For 8 crystals that contain sulfur, the density, mean nearest-neighbour distance and formation energy were calculated with PET-MAD-S 1.6 using UPET 0.3.1 and are given below. The mean atomic mass is derived from the composition and does not depend on the calculations.

| crystal | structure | density (g/cm³) | mean nearest-neighbour distance (Å) | formation energy (eV/atom) | mean atomic mass (u) |
|---|---|---|---|---|---|
| Sn3Se2S | P-3m1 | 5.7 | 2.97 | -0.42 | 91.02 |
| ZrS2 | fluorite | 4.2 | 2.70 | -1.52 | 51.78 |
| CdHgSeS | R3m | 6.4 | 2.60 | -0.52 | 106.01 |
| ZnGeS2 | R-3m | 4.7 | 2.59 | -0.44 | 50.53 |
| Hg4SeS3 | P3m1 | 7.5 | 2.58 | -0.23 | 122.19 |
| Nb4CS3 | P3m1 | 6.7 | 2.43 | -0.87 | 59.98 |
| Ag10P2S8I3Cl | Cm | 5.4 | 2.40 | -0.34 | 75.55 |
| Zn5Hg3SeS7 | P3m1 | 5.7 | 2.38 | -0.68 | 77.00 |

The mean atomic mass and the density tend to rise together: a higher mean atomic mass usually comes with a higher density. Sn3Se2S does not follow this tendency: its mean atomic mass is higher than that of Nb4CS3 (91.02 u compared with 59.98 u), yet its density is lower (5.7 g/cm³ compared with 6.7 g/cm³). The lower density of Sn3Se2S comes from its volume per atom of 26.5 Å³, compared with 14.8 Å³ for Nb4CS3. This outweighs its heavier atoms. Of the crystals in the table, 3 contain mercury. Their mean density is 6.5 g/cm³, while the others average 5.3 g/cm³.